Comparing minimum direct gap and mean nearest-neighbour distance across crystals that contain gallium

We calculated minimum direct gap and mean nearest-neighbour distance for 14 crystals that contain gallium. The method was rev-vdW-DF2 and the program was VASP 6.6.1. The results are collected in the table below. Keep in mind that the mean atomic mass is fixed by the formula. It is not an outcome of the calculations. These results come from calculations alone. They do not show that all of the crystals can be made, and some have only ever existed on paper.

```
crystal           minimum direct gap (eV)  mean atomic mass (u)  mean nearest-neighbour distance (Å)
Ga3SbTe4Se2 (Pm)                      0.5                   100                                2.651
GaGe2SbS5 (P3m1)                      0.5                    55                                2.607
GaInSe2 (P6_3mc)                      0.3                    86                                2.582
Ga8Te3Se5 (P3m1)                      0.3                    83                                2.509
AlGa5As6 (P3m1)                       0.3                    69                                2.472
Ga2PCl (R3m)                          1.7                    51                                2.472
GaSe (R-3m)                           0.5                    74                                2.467
Ga8Se7S (Pm)                          0.7                    71                                2.451
Ga6Se5S (Cm)                          0.8                    70                                2.443
GaInP2 (P-4m2)                        0.7                    62                                2.436
Ga7InN8 (Cmm2)                        1.0                    45                                1.926
GaAlN2 (P3m1)                         2.2                    31                                1.912
GaN (Fmm2)                            1.7                    42                                1.856
Ga3B3PN5 (P-6m2)                      0.3                    29                                1.753
```

On the whole, a higher mean atomic mass goes with a larger mean nearest-neighbour distance in this table. A few crystals may not follow this. Not every pair fits. Compare GaSe (mean atomic mass 74 u, mean nearest-neighbour distance 2.467 Å) with GaGe2SbS5 (mean atomic mass 55 u, mean nearest-neighbour distance 2.607 Å). The mean atomic mass is higher for GaSe, and yet the mean nearest-neighbour distance is smaller.

The same kind of exception appears for Ga6Se5S and Ga2PCl. Although Ga6Se5S has the higher mean atomic mass of the two (70 u against 51 u), its mean nearest-neighbour distance of 2.443 Å is smaller than that of Ga2PCl, which is 2.472 Å. The largest mean nearest-neighbour distance in this set belongs to Ga3SbTe4Se2, and the smallest mean nearest-neighbour distance belongs to Ga3B3PN5. Their values are 2.651 Å and 1.753 Å.